# Data brief on crystals that contain nitrogen: volume per atom and density

For 12 crystals that contain nitrogen, I give the volume per atom and density below. These are calculated values, obtained with PBE as implemented in the unnamed code. The column for mean atomic mass is derived from each formula, not computed.

| crystal | volume per atom (Å³) | density (g/cm³) | mean atomic mass (u) |
|---|---|---|---|
| TiZn4N (P3m1) | 14.61 | 6.13 | 54 |
| ScGa2N3 (Immm) | 10.39 | 6.03 | 38 |
| GaN (Fd-3m) | 11.87 | 5.86 | 42 |
| Ca2Sn2N (P-3m1) | 23.79 | 4.63 | 66 |
| Ti2Al3N5 (R-3m) | 8.94 | 4.58 | 25 |
| ScAl5N6 (Pmmm) | 9.01 | 4.05 | 22 |
| Zn2SnN3 (P6/mmm) | 22.56 | 3.58 | 49 |
| Sc3Al5N8 (Cm) | 12.00 | 3.30 | 24 |
| Si2N (antifluorite) | 13.27 | 2.93 | 23 |
| Mg2Si3N3 (Cmm2) | 14.04 | 2.59 | 22 |
| Ca4Si3N (P4mm) | 23.05 | 2.33 | 32 |
| H6C3NO (P-1) | 9.54 | 1.14 | 7 |

The highest density in the table belongs to TiZn4N, at 6.13 g/cm³, and the lowest to H6C3NO, at 1.14 g/cm³. The density and the mean atomic mass tend to rise together in this table. Compare ScAl5N6 with Ca4Si3N: ScAl5N6 has the higher density (4.05 g/cm³ versus 2.33 g/cm³), but a mean atomic mass (22 u) that is lower than that of Ca4Si3N (32 u). Ca4Si3N is the less dense crystal despite its heavier atoms. The reason is its volume per atom, 23.05 Å³ compared with 9.01 Å³ for ScAl5N6, which more than offsets the extra mass.